This entry collects band gap, density and volume per atom of 9 crystals of space group Pm. We calculated everything with PBEsol, using ABINIT. Mean atomic mass is worked out from the formula, not computed in the runs.

| crystal | mean atomic mass (u) | band gap (eV) | density (g/cm³) | volume per atom (Å³) |
|---|---|---|---|---|
| Ti7IrSi8 | 47.00 | 0.00 | 5.43 | 14.4 |
| GaIn3SbAs2P | 89.60 | 0.00 | 5.40 | 27.5 |
| AlGa3Sb2As2 | 78.69 | 0.23 | 5.11 | 25.5 |
| AlGa3SbAs2P | 67.34 | 0.40 | 4.77 | 23.4 |
| Al3GaSb2As2 | 68.00 | 0.41 | 4.37 | 25.8 |
| In4SeS3 | 79.30 | 0.66 | 5.54 | 23.8 |
| Ga4SeS3 | 56.76 | 1.64 | 4.10 | 23.0 |
| Al4SeS3 | 35.38 | 1.66 | 2.50 | 23.5 |
| Rb3NaLi4O4 | 30.93 | 2.28 | 3.27 | 15.7 |

In the series Al4SeS3 1.66 eV, Ga4SeS3 1.64 eV, In4SeS3 0.66 eV, one element moves down its group and the band gap decreases at every step. In most cases the crystal with the higher density has the smaller band gap. In4SeS3 and AlGa3Sb2As2 don't fit this. The density of In4SeS3 is higher (5.54 g/cm³ vs. 5.11 g/cm³), but its band gap of 0.66 eV is larger than the 0.23 eV of AlGa3Sb2As2. On average, the band gap is 0.26 eV for the 4 crystals that contain antimony and 1.25 eV for the others.